Below are the distance to the site's neighbours and change in volume per atom of 13 point defects in crystals that contain mercury, all computed with r2SCAN using VASP.

| crystal | crystal structure | defect | mean distance to neighbours (Å) | change in volume (%) |
|---|---|---|---|---|
| ZnHgTeSe | R3m | Cu-doped, cell of 28 atoms | 2.46 | −2.79 |
| HgZnTe2 | P6_3mc | 6.25% P | 2.39 | −2.70 |
| Hg2TeS | R3m | As-doped, cell of 28 atoms | 2.56 | −1.94 |
| Cd3Hg4Te7 | R3m | 4.76% P | 2.51 | −1.80 |
| Zn3Hg3Te5S | P3m1 | 11.1% Cu | 2.59 | −1.16 |
| Hg4Te3S | I-42m | P-doped, cell of 32 atoms | 2.47 | −0.59 |
| Ga2HgS4 | I-4 | Cd-doped, cell of 35 atoms | 2.54 | −0.04 |
| Cd2HgF6 | P-3m1 | In-doped, cell of 36 atoms | 2.22 | 0.59 |
| Cu2HgSnS4 | I-42m | Pb-doped, cell of 32 atoms | 2.58 | 1.03 |
| CdHgSeS | R3m | Te-doped, cell of 28 atoms | 2.79 | 1.47 |
| ZnHgS2 | P3m1 | In-doped, cell of 36 atoms | 2.58 | 2.51 |
| HgCdSe2 | Pmn2_1 | 25% Bi | 2.92 | 4.02 |
| HgTe | zinc blende | 25% Sb | 3.00 | 8.78 |

Crystals with a larger change in volume per atom mostly have a larger distance to the site's neighbours as well. Not all crystals follow this. In-doped Cd2HgF6 has a larger change in volume per atom than As-doped Hg2TeS (0.59 % against −1.94 %) but a smaller distance to the site's neighbours (2.22 Å against 2.56 Å). The largest distance to the site's neighbours belongs to HgTe with 25% Sb at 3.00 Å, the smallest distance to the site's neighbours to In-doped Cd2HgF6 at 2.22 Å.